Calculated band gaps of crystals that contain sodium

Calculated band gaps are given for 7 crystals that contain sodium, using B3LYP as implemented in VASP 6.6.1. All structures had previously been relaxed at the PBE level. Mean atomic mass is derived from composition, not from the calculations.

```
crystal,structure,band gap (eV),mean atomic mass (u)
NaCuCl2,P4/mmm,2.549,39
NaLiTaNbO6,C2,5.692,40
Na2TaNbO6,P4mm,3.326,42
Na2TaNbO6,C2,5.686,42
KNaSe,half-Heusler,3.321,47
K3NaSe2,P-4m2,3.259,50
Na3CuI4,P-43m,3.935,80
```

Across the set, band gap spans 2.549 eV (NaCuCl2) to 5.692 eV (NaLiTaNbO6). Across these crystals, mean atomic mass does not follow band gap in any evident way. On average, band gap is 4.901 eV for the 3 crystals that contain niobium and 3.266 eV for the rest.